# Calculated lattice parameter c and bulk modulus of crystals of space group I4/mmm that contain ruthenium

We calculated the lattice parameter c and bulk modulus of 6 crystals of space group I4/mmm that contain ruthenium. The method was PBEsol, and the program was Quantum ESPRESSO. The results are in the table. Unlike the other columns, the mean atomic mass was not computed. It was derived from the formula.

```
crystal,c (Å),bulk modulus (GPa),mean atomic mass (u)
Al2Ru,8.4094,178.21,51.68
CaRu2P2,9.6380,124.57,60.83
YRu2Si2,9.4996,164.08,69.44
YRu2P2,9.4913,182.20,70.60
LaRu2Si2,9.8589,136.77,79.44
YRu2Ge2,9.7926,148.35,87.26
```

Lattice parameter c and bulk modulus tended to move in opposite directions. A larger lattice parameter c usually came with a lower bulk modulus. An exception appeared with YRu2P2. Its lattice parameter c of 9.4913 Å exceeded the 8.4094 Å of Al2Ru. Its bulk modulus of 182.20 GPa was nonetheless higher than that of Al2Ru, which was 178.21 GPa. The highest bulk modulus belonged to YRu2P2. It came to 182.20 GPa. The lowest belonged to CaRu2P2, at 124.57 GPa.